Crystals that contain tin compared by densities of states near the Fermi level

This section collects densities of states near the Fermi level for 6 crystals that contain tin. The values are results of WC calculations carried out with GPAW. Before these calculations, all structures were relaxed with LDA. The mean atomic mass listed in the table is not a calculated result. It follows directly from the chemical formula.

```
crystal,structure,DOS within 0.2 eV of the Fermi level (states/eV per atom),mean atomic mass (u)
Co3Au3Sn2,R3m,0.8,126
PdSnSb2,R3m,0.4,117
NiSnSb2,R3m,0.6,105
Co3Ag3Sn2,R3m,0.8,92
GeSn2C,R3m,0.2,81
SnC,R-3m,0.1,65
```

The density of states near the Fermi level and the mean atomic mass tend to rise together: a higher density of states near the Fermi level usually comes with a higher mean atomic mass. An exception is found in Co3Ag3Sn2 and PdSnSb2. The density of states near the Fermi level is 0.8 states/eV per atom for Co3Ag3Sn2 and 0.4 states/eV per atom for PdSnSb2, so Co3Ag3Sn2 has the higher density of states near the Fermi level, while its mean atomic mass, 92 u, is lower than that of PdSnSb2, 117 u.